Calculated band gaps of 16 crystals of space group R-3m that contain oxygen (optB88-vdW, SIESTA). The mean atomic mass column comes from the formula alone.

```
crystal,mean atomic mass (u),band gap (eV)
RbLaO2,64.09,3.5
Bi2SO2,96.40,1.2
RbTlO2,80.46,0.8
Bi2SeO2,105.79,1.0
Cu3AgO2,55.08,0.6
ScSiO,29.68,0.2
MgZnO2,30.42,2.6
BeCu4O6,32.65,0.0
RbScO2,40.61,3.3
AuO2,76.32,0.0
BeAg4O6,48.77,0.0
BeAu4O6,81.17,0.2
GaAgO2,52.40,0.5
LuSiO,73.02,0.8
Mg3ZnO4,25.29,3.3
LaSiO,61.00,0.6
```

Averaged over the 3 crystals that contain rubidium, the band gap is 2.5 eV. Over the others it is 0.8 eV. Across the table, band gap and mean atomic mass vary without a clear relation.